Calculated maximum atomic spin moments for a set of crystals that contain germanium

The following table presents the maximum atomic spin moments of 17 crystals that contain germanium, as calculated with LDA using VASP 6.6.1. The mean atomic mass follows from the formula of each compound and is included for reference, not as a calculated result.

| crystal | mean atomic mass (u) | max. spin moment of an atom (μB) |
|---|---|---|
| Ce2SiGe (Pmn2_1) | 95.24 | 0.351 |
| Ga2FeWGe2 (P-4m2) | 87.40 | 1.469 |
| LaMnCoGe (R3m) | 81.35 | 1.998 |
| PrAlGe (I4_1md) | 80.17 | 1.958 |
| NbGa4Fe2WGe4 (I-42m) | 79.82 | 1.427 |
| Ga2FeMoGe2 (P-4m2) | 72.75 | 1.457 |
| FeGe2 (P4/mmm) | 67.03 | 0.094 |
| MnFe3Ge8 (C222) | 66.96 | 1.080 |
| CoGeBi2O6 (R3) | 64.55 | 2.476 |
| V4Co7Ge6 (Im-3m) | 61.89 | 0.733 |
| MnFeGe (P6_3/mmc) | 61.14 | 2.012 |
| Fe3Ge (P6_3/mmc) | 60.04 | 1.290 |
| Fe3Ge (Cu3Au type) | 60.04 | 1.923 |
| Mn3Ge (Pm-3n) | 59.36 | 0.489 |
| Co2SiGe (P4/mmm) | 54.65 | 0.350 |
| In2CuGeO6 (P-6m2) | 46.18 | 0.591 |
| Fe4SiGeO8 (F-43m) | 32.29 | 3.512 |

The largest maximum atomic spin moment in the table belongs to Fe4SiGeO8, with 3.512 μB. The smallest maximum atomic spin moment is that of FeGe2, with 0.094 μB. No evident connection between the mean atomic mass and the maximum atomic spin moment can be discerned in these data.